# Crystals that contain gallium: estimated Vickers hardness and Poisson's ratio

The following table contains calculated values of estimated Vickers hardness and Poisson's ratio for 14 crystals that contain gallium. The calculations were carried out in CP2K 2026.2 with LDA. The mean atomic mass in the table is not a result of the calculations. It follows directly from the formula.

| crystal | mean atomic mass (u) | estimated Vickers hardness (GPa) | Poisson's ratio |
|---|---|---|---|
| GaBP2 (P3m1) | 35.6 | 12.99 | 0.20 |
| GaBP2 (R3m) | 35.6 | 12.62 | 0.21 |
| AlGaIn2N4 (P-42m) | 47.8 | 12.00 | 0.30 |
| Ga7AsP6 (R3m) | 53.5 | 8.27 | 0.24 |
| GaInP2 (P3m1) | 61.6 | 6.28 | 0.27 |
| Al3Ga3SbAs5 (P3m1) | 65.5 | 6.12 | 0.26 |
| Al3Ga3Sb2As3P (P31m) | 65.8 | 6.13 | 0.26 |
| Ga4As3P (P-43m) | 66.8 | 7.32 | 0.24 |
| Al3GaSb2As2 (Pm) | 68.0 | 5.47 | 0.26 |
| GaInAsN (R3m) | 68.4 | 6.09 | 0.32 |
| GaInAsP (Pmm2) | 72.6 | 5.83 | 0.27 |
| Al3GaSb4 (Pm) | 79.7 | 4.84 | 0.26 |
| Ga3Sb2P (Imm2) | 80.6 | 6.05 | 0.24 |
| AlGa2In3Sb6 (P31m) | 103.5 | 3.92 | 0.28 |

When the crystals are compared in pairs, the one with the higher estimated Vickers hardness usually has the lower mean atomic mass. An exception to this tendency is formed by Ga4As3P and Al3Ga3SbAs5. The estimated Vickers hardness of Ga4As3P is higher (7.32 GPa against 6.12 GPa), yet its mean atomic mass (66.8 u) is higher than that of Al3Ga3SbAs5 (65.5 u).

Another exception is seen when Ga3Sb2P is compared with Al3GaSb2As2. Although the estimated Vickers hardness of Ga3Sb2P is higher (6.05 GPa versus 5.47 GPa), the mean atomic mass of Ga3Sb2P is higher, with 80.6 u against 68.0 u. For the 6 crystals that contain antimony, the estimated Vickers hardness averages 5.42 GPa. The remaining crystals average 8.93 GPa. Of all crystals in the table, GaBP2 (P3m1) has the highest estimated Vickers hardness, 12.99 GPa, while AlGa2In3Sb6 has the lowest estimated Vickers hardness, 3.92 GPa.